For this exercise we took 15 crystals of space group P-42m that contain tin and calculated their density and lattice parameter a with PBEsol, using VASP. The results are in the table. Note for beginners: the mean atomic mass was obtained from the chemical formula alone, not from the calculations.

| crystal | density (g/cm³) | mean atomic mass (u) | a (Å) |
|---|---|---|---|
| Si14GeSn | 2.90 | 36.53 | 5.515 |
| Si6GeSn | 3.41 | 44.98 | 5.595 |
| Si5SnC2 | 3.77 | 35.39 | 4.409 |
| Si5GeSn2 | 3.96 | 56.31 | 5.724 |
| Si5Sn2C | 4.04 | 48.73 | 5.344 |
| CaCdCu4Sn2S8 | 4.40 | 56.29 | 5.651 |
| MgCdCu4Sn2S8 | 4.48 | 55.30 | 5.515 |
| Cu2ZnSnS4 | 4.69 | 54.93 | 5.376 |
| Si5Sn2Pb | 4.76 | 73.13 | 5.899 |
| ZnCdCu4Sn2S8 | 4.78 | 57.87 | 5.452 |
| MgZn2SnO4 | 5.21 | 42.22 | 4.793 |
| SiGeSn2Te8 | 6.00 | 113.24 | 6.745 |
| GeSnPb6 | 7.86 | 179.32 | 6.682 |
| HfSn3O8 | 8.14 | 55.22 | 5.041 |
| Ga2Au4Sn4BiSb | 10.02 | 144.41 | 6.601 |

Of all the crystals, SiGeSn2Te8 had the largest lattice parameter a (6.745 Å), while Si5SnC2 had the smallest (4.409 Å). When we sorted the crystals by lattice parameter a, the mean atomic mass mostly rose along with it: where the lattice parameter a was larger, the mean atomic mass was usually higher too. The trend did not hold for every pair. Si14GeSn had the larger lattice parameter a (5.515 Å against 5.041 Å), yet its mean atomic mass (36.53 u) was lower than that of HfSn3O8 (55.22 u).